# Summary of calculated lattice parameter a and Poisson's ratio in crystals of space group Pmmm that contain platinum

We calculated the lattice parameter a and Poisson's ratio of 10 crystals of space group Pmmm that contain platinum with EAM, using LAMMPS, and collect the results here.

```
crystal       a (Å)  Poisson's ratio
Fe5Ni4Pt     2.5306            0.352
FeCo2Pt      2.5490            0.378
CoNi2Pt      2.5591            0.358
FeCoPt2      2.6520            0.374
FeNiPt2      2.6523            0.380
NiPdPt2      2.7053            0.384
Fe5Co6Pt     2.8225            0.341
NiCu7Ag2Pt2  3.6199            0.360
AlCoNiPt     3.7869            0.367
Ti4Al7Pt     3.9988            0.344
```

The lattice parameter a spans from 2.5306 Å for Fe5Ni4Pt to 3.9988 Å for Ti4Al7Pt. The Poisson's ratio and the lattice parameter a do not show any clear connection across these crystals.